For this part of the report we calculated the formation energy, mean nearest-neighbour distance and density of 11 crystals that contain bismuth using PET-OMAD-S in UPET, and the results are collected in the table. Unlike the other columns, the mean atomic mass is taken from the formula and not from the calculations.

```
crystal	formation energy (eV/atom)	mean nearest-neighbour distance (Å)	density (g/cm³)	mean atomic mass (u)
Hf6W6Bi3Sb (R3)	0.2263	2.7263	16.045	182.67
WBiAs (Pmn2_1)	0.4043	2.6199	11.976	155.91
BaCaPd4Bi4 (I4/mmm)	-0.4359	2.9074	9.403	143.90
AlGa5Bi6 (P3m1)	0.0709	2.7388	7.112	135.79
CsKAgBiI6 (F-43m)	-0.9454	3.1833	4.921	125.03
TlBiS2 (P-6m2)	-0.1168	2.8172	6.721	119.37
Ga4BiSb3 (P-4m2)	-0.0753	2.6602	6.054	106.64
Bi2Sb2P3Br3 (Cm)	0.0081	2.6024	5.709	99.41
Y4BiAs3 (Pm-3m)	-1.3659	2.9447	6.417	98.67
Mg4Ag4BiSb3 (P-43m)	-0.2209	2.8045	6.635	91.91
Sr6BiPN2 (Fm-3m)	-0.9025	2.7540	5.007	79.37
```

When we compare the formation energy with the mean nearest-neighbour distance, we see that a higher formation energy usually comes with a smaller mean nearest-neighbour distance. Hf6W6Bi3Sb and Bi2Sb2P3Br3 depart from this pattern. The formation energy is higher for Hf6W6Bi3Sb (0.2263 eV/atom) than for Bi2Sb2P3Br3 (0.0081 eV/atom), yet the mean nearest-neighbour distance of Hf6W6Bi3Sb, at 2.7263 Å, is larger than the 2.6024 Å found for Bi2Sb2P3Br3. AlGa5Bi6 and Ga4BiSb3 also break the pattern: AlGa5Bi6 has the higher formation energy (0.0709 eV/atom against −0.0753 eV/atom), yet its mean nearest-neighbour distance of 2.7388 Å is larger than the 2.6602 Å of Ga4BiSb3. Of all the crystals in the table, WBiAs has the highest formation energy (0.4043 eV/atom) and Y4BiAs3 the lowest (−1.3659 eV/atom).